Calculated Young's modulus, mean nearest-neighbour distance and transverse speed of sound of crystals that contain cadmium

Every value in the table below is a calculated one: MACE 0.3.16 was used with MACE-MPA-0+D3(BJ) to obtain the Young's modulus, mean nearest-neighbour distance and transverse speed of sound of 6 crystals that contain cadmium.

| crystal | Young's modulus (GPa) | mean nearest-neighbour distance (Å) | transverse speed of sound (km/s) |
|---|---|---|---|
| CdS (zinc blende) | 34 | 2.5429 | 1.600 |
| InCdSbS (R3m) | 38 | 2.6203 | 1.626 |
| CdAgPO4 (Cmcm) | 83 | 1.7682 | 2.265 |
| Mg2Zn3Cd3O8 (Pm) | 79 | 2.0210 | 2.306 |
| Mg3CdO4 (Amm2) | 80 | 1.9888 | 2.761 |
| HfZnCdGeO6 (R3) | 230 | 1.9738 | 3.378 |

HfZnCdGeO6 stands out with the highest Young's modulus in the table (230 GPa), while the lowest Young's modulus belongs to CdS (34 GPa). A higher Young's modulus and a smaller mean nearest-neighbour distance tend to go together in these crystals, even if not every crystal fits the pattern. InCdSbS and CdS are an example that does not fit. Although the Young's modulus of InCdSbS is higher (38 GPa, versus 34 GPa for CdS), its mean nearest-neighbour distance is larger (2.6203 Å, versus 2.5429 Å).